## Layer spacing, energy above the bulk and mean nearest-neighbour distance of sheets that contain sulfur

The 7 sheets that contain sulfur in the table come with their layer spacing, energy above the bulk and mean nearest-neighbour distance. These are PET-OMat-S+D3(BJ) results from UPET.

\begin{tabular}{lrrrr}
\hline
crystal & form & layer spacing (Å) & energy above the bulk (J/m²) & mean nearest-neighbour distance (Å) \\
\hline
GaS & 4 layers & 7.68 & 0.30 & 2.345 \\
In6Se5S & 2 layers & 8.28 & 0.32 & 2.624 \\
In3Se2S & 2 layers & 8.24 & 0.32 & 2.601 \\
In2S3 & 3 layers & 8.85 & 0.35 & 2.583 \\
HfSnS4 & 2 layers & 5.80 & 0.36 & 2.549 \\
Sn2Se3S & 2 layers & 6.03 & 0.36 & 2.657 \\
ZrS3 & 2 layers & 8.78 & 0.38 & 2.339 \\
\hline
\end{tabular}

In these crystals, mean nearest-neighbour distance and energy above the bulk do not appear to be related in any clear way. Of all entries, ZrS3 has the highest energy above the bulk, 0.38 J/m². GaS has the lowest one, 0.30 J/m². GaS has a mean nearest-neighbour distance of 2.345 Å and ZrS3 one of 2.339 Å. Their energy above the bulk values, 0.30 J/m² and 0.38 J/m², lie well apart.